**Debye temperature, elastic constant C11, longitudinal speed of sound and lattice parameter a calculated for crystals of space group Pm-3m that contain selenium**

PBE calculations with VASP 6.6.1 were performed for 12 crystals of space group Pm-3m that contain selenium, and the resulting Debye temperature, elastic constant C11, longitudinal speed of sound and lattice parameter a are given in the table.

\begin{tabular}{lrrrr}
\hline
crystal & elastic Debye temperature (K) & C11 (GPa) & longitudinal speed of sound (km/s) & a (Å) \\
\hline
K8Te3Se & 160.95 & 24.1 & 3.10 & 8.12 \\
K8SeS3 & 223.49 & 32.8 & 3.99 & 7.54 \\
Ba4TeSe3 & 196.76 & 76.3 & 3.51 & 6.77 \\
Na8SeS3 & 331.04 & 51.1 & 4.95 & 6.64 \\
Ba4Se3S & 215.80 & 82.2 & 3.75 & 6.60 \\
Ba4Se3O & 222.25 & 84.8 & 3.78 & 6.47 \\
Pb4Se3S & 200.36 & 114.5 & 3.29 & 6.17 \\
Sn4Se3S & 247.54 & 124.4 & 3.97 & 6.01 \\
Mg3ZnSe4 & 354.07 & 114.1 & 5.02 & 5.47 \\
Mg4Se3S & 412.70 & 120.5 & 5.69 & 5.44 \\
MgZn3Se4 & 301.71 & 111.5 & 4.48 & 5.41 \\
Zn4Se3S & 303.59 & 116.4 & 4.53 & 5.31 \\
\hline
\end{tabular}

The highest elastic constant C11 is found for Sn4Se3S (124.4 GPa), the lowest for K8Te3Se (24.1 GPa). As a general tendency, crystals whose elastic constant C11 is higher have a smaller lattice parameter a. This tendency is not followed by Sn4Se3S and MgZn3Se4. Although the elastic constant C11 of Sn4Se3S is higher (124.4 GPa against 111.5 GPa), its lattice parameter a of 6.01 Å is larger than the 5.41 Å of MgZn3Se4. A mean elastic constant C11 of 115.4 GPa is found for the 3 crystals that contain magnesium, and of 78.5 GPa for the others.